Computed formation energy and density of crystals of four elements

The data set covers 15 crystals of four elements. For each crystal it gives formation energy and density, calculated with PET-OMat-S using UPET 0.3.1.

<table>
<tr><th>crystal</th><th>structure</th><th>formation energy (eV/atom)</th><th>density (g/cm³)</th></tr>
<tr><td>Y2Sc2GaN5</td><td>R3m</td><td>-1.440</td><td>5.44</td></tr>
<tr><td>Al2GaInN4</td><td>Pm</td><td>-0.796</td><td>5.04</td></tr>
<tr><td>Sr2Au2SiGe</td><td>Pmm2</td><td>-0.673</td><td>7.34</td></tr>
<tr><td>VMo2Si5Ge</td><td>I4mm</td><td>-0.401</td><td>6.17</td></tr>
<tr><td>V12Si2GeSn</td><td>Fm-3</td><td>-0.323</td><td>6.49</td></tr>
<tr><td>TiNbAl5Mo</td><td>P4/mmm</td><td>-0.249</td><td>4.80</td></tr>
<tr><td>Al8Ag2PtRu</td><td>C2</td><td>-0.235</td><td>6.04</td></tr>
<tr><td>GaIn4Sb3P2</td><td>R3m</td><td>-0.131</td><td>5.12</td></tr>
<tr><td>CuPdSiGe3</td><td>R3m</td><td>-0.017</td><td>6.62</td></tr>
<tr><td>Cu2Au2BiSb</td><td>I4mm</td><td>-0.007</td><td>11.89</td></tr>
<tr><td>In4SbAs2N</td><td>Pm</td><td>-0.004</td><td>5.71</td></tr>
<tr><td>In5Cu3Sn3Sb</td><td>Amm2</td><td>0.038</td><td>6.95</td></tr>
<tr><td>Co2CuAg3Sn2</td><td>Amm2</td><td>0.194</td><td>9.33</td></tr>
<tr><td>InB2Sb2As</td><td>Imm2</td><td>0.264</td><td>5.88</td></tr>
<tr><td>Si3Ge2Sn3C4</td><td>Cm</td><td>0.522</td><td>5.22</td></tr>
</table>

The density ranges from 4.80 g/cm³ for TiNbAl5Mo to 11.89 g/cm³ for Cu2Au2BiSb. The formation energies and the densities in this table are not clearly related.